# The bulk modulus, shear modulus and maximum zone-centre phonon frequency without LO shift of crystals that contain platinum

For this comparison I took 12 crystals that contain platinum and calculated their bulk modulus, shear modulus and maximum zone-centre phonon frequency without LO shift with PET-OMat-S, using UPET.

```json
[
  {"crystal": "TiTaPt2Si4", "structure": "P2/m", "bulk modulus (GPa)": 159, "shear modulus (GPa)": 72.5, "max. phonon at Γ, no LO shift (cm⁻¹)": 392},
  {"crystal": "Fe3Co2Pt3", "structure": "P-4m2", "bulk modulus (GPa)": 138, "shear modulus (GPa)": 71.7, "max. phonon at Γ, no LO shift (cm⁻¹)": 231},
  {"crystal": "YZrPt4", "structure": "F-43m", "bulk modulus (GPa)": 178, "shear modulus (GPa)": 52.0, "max. phonon at Γ, no LO shift (cm⁻¹)": 241},
  {"crystal": "Ga2PdPt", "structure": "P4/mmm", "bulk modulus (GPa)": 141, "shear modulus (GPa)": 22.0, "max. phonon at Γ, no LO shift (cm⁻¹)": 184},
  {"crystal": "PdPtSiGe", "structure": "P4mm", "bulk modulus (GPa)": 145, "shear modulus (GPa)": 43.2, "max. phonon at Γ, no LO shift (cm⁻¹)": 309},
  {"crystal": "PtBi4", "structure": "P4/nbm", "bulk modulus (GPa)": 65, "shear modulus (GPa)": 15.8, "max. phonon at Γ, no LO shift (cm⁻¹)": 99},
  {"crystal": "DyFePt4", "structure": "P-6m2", "bulk modulus (GPa)": 163, "shear modulus (GPa)": 53.6, "max. phonon at Γ, no LO shift (cm⁻¹)": 229},
  {"crystal": "LiInPtPb", "structure": "F-43m", "bulk modulus (GPa)": 62, "shear modulus (GPa)": 10.5, "max. phonon at Γ, no LO shift (cm⁻¹)": 228},
  {"crystal": "TiAlPt2", "structure": "P4/mmm", "bulk modulus (GPa)": 178, "shear modulus (GPa)": 62.0, "max. phonon at Γ, no LO shift (cm⁻¹)": 326},
  {"crystal": "Ti2VPt", "structure": "Heusler", "bulk modulus (GPa)": 155, "shear modulus (GPa)": 51.2, "max. phonon at Γ, no LO shift (cm⁻¹)": 240},
  {"crystal": "CoNi2Cu6Pt3", "structure": "Pmm2", "bulk modulus (GPa)": 173, "shear modulus (GPa)": 66.5, "max. phonon at Γ, no LO shift (cm⁻¹)": 255},
  {"crystal": "Co3PtSi3Ge", "structure": "Pm", "bulk modulus (GPa)": 175, "shear modulus (GPa)": 77.7, "max. phonon at Γ, no LO shift (cm⁻¹)": 422}
]
```

Of all the crystals in the table, Co3PtSi3Ge has the highest maximum zone-centre phonon frequency without LO shift, 422 cm⁻¹. The lowest maximum zone-centre phonon frequency without LO shift, 99 cm⁻¹, belongs to PtBi4. I see a general tendency for the shear modulus to be higher when the maximum zone-centre phonon frequency without LO shift is higher. It is a tendency, not a law. The tendency does not hold for PdPtSiGe compared with Fe3Co2Pt3. Although the maximum zone-centre phonon frequency without LO shift of PdPtSiGe is higher (309 cm⁻¹ against 231 cm⁻¹), its shear modulus, 43.2 GPa, is lower than the 71.7 GPa of Fe3Co2Pt3. I find Fe3Co2Pt3 and LiInPtPb close in maximum zone-centre phonon frequency without LO shift (231 cm⁻¹ and 228 cm⁻¹) but well apart in shear modulus (71.7 GPa and 10.5 GPa).